The following table lists 14 crystals that contain niobium together with their product of resistivity and mean free path, Debye temperature, Fermi velocity and shear modulus, values that were obtained from r2SCAN calculations carried out in the unnamed plane-wave code.

| crystal | structure | resistivity × mean free path (×10⁻¹⁶ Ω m²) | elastic Debye temperature (K) | mean Fermi velocity (×10⁵ m/s) | shear modulus (GPa) |
|---|---|---|---|---|---|
| NbW3 | P4/mmm | 9.8 | 363.70 | 8.1 | 125.97 |
| HfNbB2 | R-3m | 9.6 | 512.43 | 6.9 | 124.18 |
| TaNbW2 | P4/mmm | 6.4 | 277.85 | 6.7 | 71.26 |
| NbIr | P4/mmm | 6.0 | 360.70 | 6.4 | 110.23 |
| NbMo | Cmme | 7.0 | 373.17 | 6.4 | 76.34 |
| TaNbN | P3m1 | 10.1 | 438.60 | 6.3 | 116.04 |
| TaNb2 | I4/mmm | 4.6 | 250.92 | 5.1 | 43.03 |
| HfNbSi2 | R-3m | 13.7 | 361.52 | 4.2 | 61.30 |
| TiNbSi | P3m1 | 11.7 | 328.49 | 4.1 | 34.53 |
| ZrNbSi2 | R-3m | 14.7 | 416.45 | 4.0 | 59.34 |
| Ta2Nb | CdI2 type | 5.7 | 262.84 | 4.0 | 58.99 |
| Nb2CuRu | P4/mmm | 11.1 | 306.03 | 3.2 | 48.28 |
| TiNbB | P3m1 | 13.9 | 472.42 | 2.8 | 69.70 |
| NbAs | NiAs type | 24.7 | 358.61 | 2.6 | 61.62 |

The Fermi velocity and the shear modulus broadly move together in this set, so that crystals with a higher Fermi velocity mostly show a higher shear modulus as well. TaNb2 runs against this tendency: its Fermi velocity of 5.1 ×10⁵ m/s is higher than that of TiNbB (2.8 ×10⁵ m/s), yet its shear modulus, 43.03 GPa, is lower than the 69.70 GPa found for TiNbB. Of all the crystals listed, NbW3 shows the highest Fermi velocity (8.1 ×10⁵ m/s), while the lowest Fermi velocity belongs to NbAs (2.6 ×10⁵ m/s).